The work function and density of states near the Fermi level of films that contain titanium

Using SIESTA with PBEsol, the work function and density of states near the Fermi level were calculated for each of 17 films that contain titanium, and the table records the results. We took the crystal structures as previously relaxed with PBE.

```
crystal          crystal structure    film  work function (eV)  DOS within 0.2 eV of the Fermi level (states/eV per atom)
TiV3O8(001)                   Immm   9.8 Å                 5.4                                                        0.4
TiAu3(100)                  I4/mmm   4.3 Å                 5.0                                                        0.9
TiNiSi(100)                   Pnma   6.2 Å                 4.4                                                        0.8
HfTiSi4(010)                  Amm2   7.2 Å                 4.3                                                        0.7
TiWC2(10-10)                  R-3m   4.4 Å                 4.3                                                        0.4
TiTaSiGe(010)                   Cm   5.3 Å                 4.2                                                        0.8
Ti3Al2Cu(001)                 P2/m  20.4 Å                 4.2                                                        1.0
TiMoSi4(110)                  F222   6.1 Å                 4.1                                                        0.6
TiTaAl4(010)                  Amm2   5.9 Å                 4.1                                                        0.6
TiTaSi4(110)                  F222   4.2 Å                 4.0                                                        0.7
HfTiSi2Ge2(110)               F222   8.7 Å                 3.9                                                        0.5
TiTa2C3(001)                  Immm  14.1 Å                 3.8                                                        0.3
HfTiSi2(010)                P2_1/m   9.3 Å                 3.6                                                        0.5
TiNbN2(11-20)                 P3m1   6.4 Å                 3.1                                                        0.6
Ti4CN(100)                    Cmmm   7.1 Å                 3.1                                                        1.0
Ti3NbN4(110)                P4/mmm  10.8 Å                 3.0                                                        0.4
Ti2C(11-20)                   R-3m   7.7 Å                 2.6                                                        1.0
```

Comparing the columns for density of states near the Fermi level and work function revealed no clear tendency in either direction. Averaged over the 3 crystals that contain nitrogen, the work function was 3.1 eV. The remaining crystals averaged 4.1 eV.